# Sheets that contain oxygen: layer spacing and energy above the bulk

The values below are calculated with PET-MAD-S 1.6+D3(BJ) in UPET 0.3.1 and cover the layer spacing and energy above the bulk of 9 sheets that contain oxygen.

| crystal | form | layer spacing (Å) | energy above the bulk (J/m²) |
|---|---|---|---|
| SnO | 3 layers | 5.78 | 0.347 |
| ScHO2 | 2 layers | 6.41 | 0.935 |
| ZrP2H2O6 | 2 layers | 5.43 | 0.301 |
| SnO2 | 2 layers | 4.47 | 0.350 |
| ZnH2O2 | 2 layers | 4.57 | 0.617 |
| BiIO | 2 layers | 9.08 | 0.279 |
| PtO2 | 2 layers | 4.08 | 0.449 |
| CdMoTeO6 | 2 layers | 9.02 | 0.597 |
| Bi2S2O | 2 layers | 13.89 | 0.591 |

Across the table, the energy above the bulk does not follow the layer spacing in any clear way. Although the layer spacing of BiIO (9.08 Å) is close to that of CdMoTeO6 (9.02 Å), the two differ clearly in energy above the bulk, with 0.279 J/m² and 0.597 J/m². The mean energy above the bulk is 0.618 J/m² among the 3 crystals that contain hydrogen and 0.435 J/m² among the others. The energy above the bulk ranges from 0.279 J/m² for BiIO to 0.935 J/m² for ScHO2.